# Calculated volume per atom and density for crystals of space group Pmm2

Listed here are 15 crystals of space group Pmm2 together with their volume per atom and density. The values were computed with PBE in VASP 6.6.1.

| crystal | volume per atom (Å³) | density (g/cm³) |
|---|---|---|
| Sr2Ca2InBi | 37.8 | 4.24 |
| CuAg2Sb | 18.5 | 9.01 |
| RhRu5 | 13.8 | 12.21 |
| MnFeNiPt | 13.2 | 11.47 |
| GaBSbAs | 21.1 | 5.46 |
| Ag2AuSn | 19.5 | 11.33 |
| Al4SbP3 | 22.9 | 2.93 |
| ScIn5N6 | 15.8 | 6.14 |
| Ba2CdGeO5 | 17.4 | 5.71 |
| Ti2WMoCN | 12.7 | 8.76 |
| CsGaSO | 24.1 | 4.31 |
| Zr2TiNbSi4 | 16.7 | 5.42 |
| Cu2Ag2BrCl3 | 20.2 | 5.43 |
| Ni2AuPd | 14.1 | 12.41 |
| Ca2Cd2AsPCl2 | 28.5 | 3.51 |

A larger volume per atom mostly goes together with a lower density in this table. Compared with ScIn5N6, Ag2AuSn has a larger volume per atom, 19.5 Å³ against 15.8 Å³. Its density, however, is higher: 11.33 g/cm³ against 6.14 g/cm³. That Ag2AuSn is denser than ScIn5N6, while having the larger volume per atom, is explained by the masses of its atoms. They average 132.85 u, compared with 58.59 u in ScIn5N6, and this outweighs the difference in volume. The largest volume per atom in the table is that of Sr2Ca2InBi, at 37.8 Å³, and the smallest is that of Ti2WMoCN, at 12.7 Å³.